Chlorine-doped crystals, with calculated distance to the site's neighbours, change in volume per atom and maximum gap near the Fermi level

Each row of the table is one of 16 chlorine-doped crystals, and the columns give its distance to the site's neighbours, change in volume per atom and maximum gap near the Fermi level. The numbers were calculated in GPAW with PBEsol.

| crystal | crystal structure | defect | mean distance to neighbours (Å) | change in volume (%) | max. gap near the Fermi level (eV) |
|---|---|---|---|---|---|
| CsI | rock salt | Cl-doped, cell of 32 atoms | 3.6207 | -1.7 | 3.892 |
| SrLi4Se2I2 | P4/mmm | Cl-doped, cell of 36 atoms | 3.1213 | -1.6 | 2.259 |
| Ga7Te10 | R32 | Cl-doped, cell of 34 atoms | 2.8547 | -0.5 | 0.729 |
| Sr4Se3S | R-3m | Cl-doped, cell of 32 atoms | 3.1138 | -0.4 | 2.054 |
| SrCa4S5 | R-3m | Cl-doped, cell of 30 atoms | 2.9423 | -0.3 | 2.242 |
| Al2CS | R3m | Cl-doped, cell of 28 atoms | 2.5231 | 0.3 | 0.701 |
| Cs6ZnSnS6 | Cm | Cl-doped, cell of 28 atoms | 2.8291 | 0.7 | 0.855 |
| ZnCdSeS | Pmm2 | Cl-doped, cell of 32 atoms | 2.6807 | 2.2 | 0.872 |
| ZnS | zinc blende | Cl-doped, cell of 32 atoms | 2.5360 | 2.4 | 1.942 |
| ZnCd5SeS5 | P2 | Cl-doped, cell of 24 atoms | 2.7273 | 2.4 | 0.901 |
| Al4SnO8 | C2/m | Cl-doped, cell of 39 atoms | 2.4385 | 3.9 | 3.007 |
| LaCuSO | P4/nmm | Cl-doped, cell of 32 atoms | 3.1828 | 4.0 | 1.289 |
| AlInCdO4 | R3m | Cl-doped, cell of 28 atoms | 2.4218 | 4.0 | 0.874 |
| CaCrF4 | I4/mcm | Cl-doped, cell of 24 atoms | 2.2477 | 4.8 | 1.220 |
| Ge2N2O | Cmc2_1 | Cl-doped, cell of 30 atoms | 2.3505 | 4.9 | 2.276 |
| GeO2 | rutile | Cl-doped, cell of 24 atoms | 2.2821 | 8.2 | 0.625 |

Cl-doped GeO2 has the largest change in volume per atom in the table, at 8.2 %. The smallest change in volume per atom belongs to Cl-doped CsI, at -1.7 %. Across the table, a larger distance to the site's neighbours tends to go with a smaller change in volume per atom. Compare Cl-doped LaCuSO with Cl-doped Al2CS. Although Cl-doped LaCuSO has the larger distance to the site's neighbours (3.1828 Å, against 2.5231 Å), its change in volume per atom of 4.0 % is larger than the 0.3 % of Cl-doped Al2CS.